I calculated the volume per atom, minimum optical phonon frequency, maximum zone-centre phonon frequency without LO shift and minimum direct gap of 9 crystals of three elements with SG4, using VASP, and put the results in the table below.

| crystal | volume per atom (Å³) | min. optical phonon at Γ (cm⁻¹) | max. phonon at Γ, no LO shift (cm⁻¹) | minimum direct gap (eV) |
|---|---|---|---|---|
| BaSrTe2 (R-3m) | 38.8 | 81.4 | 134 | 2.0 |
| Ga3InAs4 (P-43m) | 23.9 | 53.1 | 252 | 0.2 |
| AlAgTe2 (P-4m2) | 29.8 | 35.5 | 340 | 0.6 |
| Ga3InP4 (P-43m) | 21.2 | 76.0 | 357 | 1.2 |
| Al2SbAs (R3m) | 25.8 | 52.7 | 359 | 0.4 |
| HfCdN2 (I4_1/amd) | 12.5 | −43.8 | 528 | 1.7 |
| SrSiO3 (cubic perovskite) | 9.8 | 246.3 | 622 | 3.6 |
| LaLuO3 (Pnma) | 14.4 | 69.6 | 624 | 4.2 |
| Ba2Cu2O3 (C2/m) | 20.5 | 50.7 | 758 | 2.0 |

I see a tendency for a higher maximum zone-centre phonon frequency without LO shift to come with a smaller volume per atom, with a few entries that don't follow it. It doesn't hold for every pair. For Ba2Cu2O3 I get a maximum zone-centre phonon frequency without LO shift of 758 cm⁻¹ and a volume per atom of 20.5 Å³, for HfCdN2 a maximum zone-centre phonon frequency without LO shift of 528 cm⁻¹ and a volume per atom of 12.5 Å³, so Ba2Cu2O3 has the higher maximum zone-centre phonon frequency without LO shift but its volume per atom is larger. The 3 crystals that contain oxygen have a mean volume per atom of 14.9 Å³, the others one of 25.3 Å³. Of all the entries, BaSrTe2 comes out with the largest volume per atom (38.8 Å³), while the smallest volume per atom belongs to SrSiO3 (9.8 Å³). I should point out the negative entries in the table. They are imaginary phonon frequencies, and they show that the structure is not stable in this form.